Table of effective hole mass, density, minimum direct gap and volume per atom for crystals that contain selenium

This table holds calculated effective hole mass, density, minimum direct gap and volume per atom for 14 crystals that contain selenium. The method was PBE+D3(BJ), run in GPAW 26.7.0.

```
crystal     structure  hole mass (mₑ)  density (g/cm³)  minimum direct gap (eV)  volume per atom (Å³)
W3MoTe4Se4         Cm             1.3             9.29                    0.849                 21.95
WMoTe2SeS      Pmn2_1             1.1             8.39                    0.735                 21.32
WMoTeSe3       Pmn2_1             1.1             8.56                    0.896                 20.84
W4Se7S           P3m1             1.0             9.37                    1.091                 19.50
W2Mo2Se7S          Pm             0.9             8.14                    1.082                 19.45
W2Se3S         Pmn2_1             0.8             9.17                    1.139                 19.21
WMo3Se2S6          Pm             0.8             6.35                    1.301                 17.91
SnSeS              P1             0.6             5.30                    0.975                 23.99
ScSbTe2Se          Cm             0.6             5.97                    0.456                 27.84
ZrHfSeS3           Cm             0.6             5.50                    0.613                 22.38
ScInSe3          P3m1             0.4             5.05                    1.001                 26.06
ScSbTe2Se      P2_1/m             0.4             5.82                    0.712                 28.60
BiSe2            C2/m             0.2             7.61                    0.679                 26.69
GaSe           P6_3mc             0.2             5.02                    0.817                 24.59
```

The volume per atom is largest for ScSbTe2Se (P2_1/m) and smallest for WMo3Se2S6. The values are 28.60 Å³ and 17.91 Å³. The volume per atom tends to fall as the minimum direct gap rises. It is mostly smaller where the minimum direct gap is larger. ScInSe3 is an exception. Its minimum direct gap is larger than that of WMoTe2SeS, 1.001 eV against 0.735 eV. Yet its volume per atom is larger, 26.06 Å³ against 21.32 Å³.